We begin with a table of 7 crystals of three elements and their mean nearest-neighbour distance, formation energy and density. The values come from calculations with r2SCAN, carried out in VASP 6.6.1.

| crystal | mean nearest-neighbour distance (Å) | formation energy (eV/atom) | density (g/cm³) |
|---|---|---|---|
| Ba2PdO3 (Immm) | 2.26 | −2.243 | 6.78 |
| ZnSbS (Pnma) | 2.44 | −0.359 | 4.66 |
| Hf7NbSi8 (Pmmm) | 2.68 | −0.433 | 9.40 |
| Al2Cl5F (I4/mmm) | 2.14 | −1.783 | 2.33 |
| In4As3P (I-42m) | 2.60 | −0.386 | 5.34 |
| Mg3SbAs (Cmme) | 2.71 | −0.492 | 3.45 |
| Ga4Sb3As (P-43m) | 2.56 | −0.264 | 5.47 |

If we compare the density with the mean nearest-neighbour distance, no clear pattern appears in this set of crystals.